Calculated values of substitution energy, change in volume per atom and distance to the site's neighbours are reported here for 10 scandium-doped crystals. They were obtained with the unnamed plane-wave code at the r2SCAN+D3(BJ) level.

| crystal | crystal structure | defect | substitution energy (eV) | change in volume (%) | mean distance to neighbours (Å) |
|---|---|---|---|---|---|
| ThBaBr6 | Pmma | Sc-doped, cell of 32 atoms | 3.842 | -1.1 | 3.004 |
| Ti | P6/mmm | Sc-doped, cell of 36 atoms | 0.271 | 0.9 | 2.986 |
| TiTe2 | CdI2 type | Sc-doped, cell of 27 atoms | -0.987 | 1.3 | 2.855 |
| InSb | zinc blende | Sc-doped, cell of 32 atoms | -0.669 | 0.2 | 2.827 |
| TaSe2 | P6_3/mmc | Sc-doped, cell of 24 atoms | -1.252 | 2.1 | 2.661 |
| InSe | P6_3/mmc | Sc-doped, cell of 32 atoms | -1.384 | -0.1 | 2.661 |
| SnS2 | P6_3mc | Sc-doped, cell of 24 atoms | -2.512 | -2.5 | 2.574 |
| W3MoS8 | P-6m2 | Sc-doped, cell of 48 atoms | 0.507 | 0.9 | 2.477 |
| ZrSO | P4/nmm | Sc-doped, cell of 24 atoms | 1.154 | -0.1 | 2.161 |
| BaTiO3 | P4mm | Sc-doped, cell of 40 atoms | 1.393 | 1.4 | 2.103 |

The distance to the site's neighbours ranges from 2.103 Å for Sc-doped BaTiO3 to 3.004 Å for Sc-doped ThBaBr6. Within this set, the change in volume per atom shows no systematic dependence on the distance to the site's neighbours.